### Calculated bulk modulus and volume per atom of crystals of three elements

We calculated the bulk modulus and volume per atom of 9 crystals of three elements with MACE-MPA-0, using MACE 0.3.16. The values are collected below.

```
crystal	structure	bulk modulus (GPa)	volume per atom (Å³)
K4TeSe	R-3m	12	42.46
Cd6TeSe5	Cm	38	31.31
ScBSb2	Cm	42	21.79
MgZn4O5	I-4m2	127	12.38
CoPt3Ge4	Pm	150	15.90
HfNiSi2	P4/mmm	175	14.09
Ce3ZrO8	Pm-3m	188	13.01
CoRuSi2	P4/mmm	264	11.62
W3Mo2Si10	Fmmm	283	13.53
```

- Sorting by volume per atom roughly reverses the order by bulk modulus: a larger volume per atom mostly goes with a lower bulk modulus.
- Compare HfNiSi2 and MgZn4O5: the volume per atom of HfNiSi2 is larger (14.09 Å³ against 12.38 Å³), while its bulk modulus of 175 GPa is higher than the 127 GPa of MgZn4O5.
- Among the 3 crystals that contain silicon, the volume per atom averages 13.08 Å³. The other crystals average 22.81 Å³.
- Across the table the volume per atom ranges from 11.62 Å³ for CoRuSi2 to 42.46 Å³ for K4TeSe.